The band gaps of 6 crystals of four elements are tabulated below. I obtained them from calculations with MS2, carried out in GPAW 26.7.0. Structural relaxation was done separately, with r2SCAN, before the calculations reported here. Mean atomic masses are taken from the formulas, not from the calculations. I cannot judge from these calculations whether each of these crystals can be made. Some exist only as calculated structures on paper.

\begin{tabular}{lrr}
\hline
crystal & mean atomic mass (u) & band gap (eV) \\
\hline
LiScAg2Cl6 (Fm-3m) & 48.03 & 2.1 \\
Ta3Nb3C2N (P3) & 95.51 & 0.0 \\
Al2Ga4AsP5 (P1) & 46.89 & 1.9 \\
Al3GaIn2Sb6 (P3m1) & 92.57 & 0.2 \\
In6Sb2P3N (P3m1) & 86.61 & 0.0 \\
Na3ScBr4F2 (I4/mmm) & 47.15 & 4.1 \\
\hline
\end{tabular}

I see a tendency for the band gap to run against the mean atomic mass: where the mean atomic mass is higher, the band gap is mostly smaller. One exception is LiScAg2Cl6: its mean atomic mass is higher than that of Al2Ga4AsP5 (48.03 u against 46.89 u), yet its band gap is larger (2.1 eV against 1.9 eV). A close match in mean atomic mass does not mean a close match in band gap. LiScAg2Cl6 (48.03 u) and Na3ScBr4F2 (47.15 u) show this, with band gaps of 2.1 eV and 4.1 eV.